For 13 crystals of space group C2 that contain carbon, the density and mean nearest-neighbour distance were calculated with PET-OMAD-S using UPET. The values are given below. No calculation is needed for the mean atomic mass, which is fixed by the formula of each crystal.

| crystal | density (g/cm³) | mean nearest-neighbour distance (Å) | mean atomic mass (u) |
|---|---|---|---|
| NaLiC2 | 1.488 | 1.79 | 13.5 |
| CO2 | 2.647 | 1.39 | 14.7 |
| Si8Ge2SnC | 3.579 | 2.21 | 41.7 |
| Si5Ge2C3 | 3.880 | 2.01 | 32.2 |
| Ti3MoSi2C6 | 4.237 | 1.94 | 30.6 |
| Si6GeSn4C | 4.498 | 2.32 | 60.7 |
| Si3GeSnC3 | 4.702 | 1.99 | 39.0 |
| Ge4Sn5PbC2 | 6.359 | 2.45 | 92.9 |
| Ge4SnPb5C2 | 7.745 | 2.51 | 122.4 |
| Zr2HfCN2 | 9.284 | 2.27 | 66.8 |
| TaNbC2 | 11.255 | 2.21 | 74.5 |
| ZrHf2CN2 | 11.449 | 2.25 | 81.4 |
| Hf2CN | 13.464 | 2.26 | 95.7 |

In terms of mean nearest-neighbour distance, Ge4SnPb5C2 comes out on top with 2.51 Å, and CO2 at the bottom with 1.39 Å. On the whole, mean nearest-neighbour distance increases along with mean atomic mass: where the mean atomic mass is higher, the mean nearest-neighbour distance is usually larger too. An exception is found for ZrHf2CN2 and Si6GeSn4C: ZrHf2CN2 has the higher mean atomic mass of the two (81.4 u against 60.7 u), yet its mean nearest-neighbour distance is smaller (2.25 Å against 2.32 Å).